Calculated values of formation energy, density of states near the Fermi level, volume per atom and product of resistivity and mean free path for 11 crystals that contain rhodium follow. Method: PBEsol. Program: Quantum ESPRESSO.

```
crystal    structure  formation energy (eV/atom)  DOS within 0.2 eV of the Fermi level (states/eV per atom)  volume per atom (Å³)  resistivity × mean free path (×10⁻¹⁶ Ω m²)
RhIr            R-3m                      −0.018                                                      1.130                  13.8                                        3.60
RhRu3          P-6m2                      −0.003                                                      0.813                  13.4                                        5.46
Ta2CuRh       I4/mmm                      −0.165                                                      0.805                  14.9                                        7.29
Ag2RhIr         P3m1                       0.164                                                      0.898                  15.1                                        7.95
Al3NiRh2       P-3m1                      −0.896                                                      0.625                  12.8                                        9.34
NbRh3     Cu3Au type                      −0.555                                                      0.551                  14.2                                        9.40
Al2PtRh       P4/mmm                      −1.003                                                      0.397                  13.7                                        9.92
TaAlRhRu        P4mm                      −0.661                                                      0.577                  14.4                                       10.23
NbRhIr2       P4/mmm                      −0.604                                                      0.420                  14.5                                       10.88
TiTaAlRh        P4mm                      −0.456                                                      0.633                  15.5                                       14.78
YRh2Si2       I4/mmm                      −1.186                                                      0.425                  16.0                                       15.21
```

YRh2Si2 has the largest product of resistivity and mean free path in the table (15.21 ×10⁻¹⁶ Ω m²), RhIr the smallest product of resistivity and mean free path (3.60 ×10⁻¹⁶ Ω m²). Crystals with a larger product of resistivity and mean free path mostly have a lower density of states near the Fermi level. TiTaAlRh and NbRh3 run against the tendency. TiTaAlRh has the larger product of resistivity and mean free path, 14.78 ×10⁻¹⁶ Ω m² against 9.40 ×10⁻¹⁶ Ω m², yet the higher density of states near the Fermi level, 0.633 states/eV per atom against 0.551 states/eV per atom.